# Mean nearest-neighbour distance and density for a set of crystals of space group P6_3/mmc

This table contains mean nearest-neighbour distance and density of 11 crystals of space group P6_3/mmc. The values come from PBEsol+U calculations run in VASP 6.6.1.

```
crystal	mean nearest-neighbour distance (Å)	density (g/cm³)
CsNiCl3	2.62	3.9
SrMnO3	2.07	5.1
YCuO2	1.91	5.1
AlCuO2	1.86	5.1
BaMnO3	2.10	5.9
CaMoN2	2.19	6.2
GaCuO2	1.87	6.3
PbS	2.85	6.3
InCuO2	1.91	6.4
MgMoN2	2.12	6.4
MnPbO3	2.07	8.2
```

The density ranges from 3.9 g/cm³ for CsNiCl3 to 8.2 g/cm³ for MnPbO3. Sorting the entries by density does not produce any clear trend in mean nearest-neighbour distance. Replacing one element by the next member of its group raises the density at each step: AlCuO2 5.1 g/cm³, GaCuO2 6.3 g/cm³, InCuO2 6.4 g/cm³.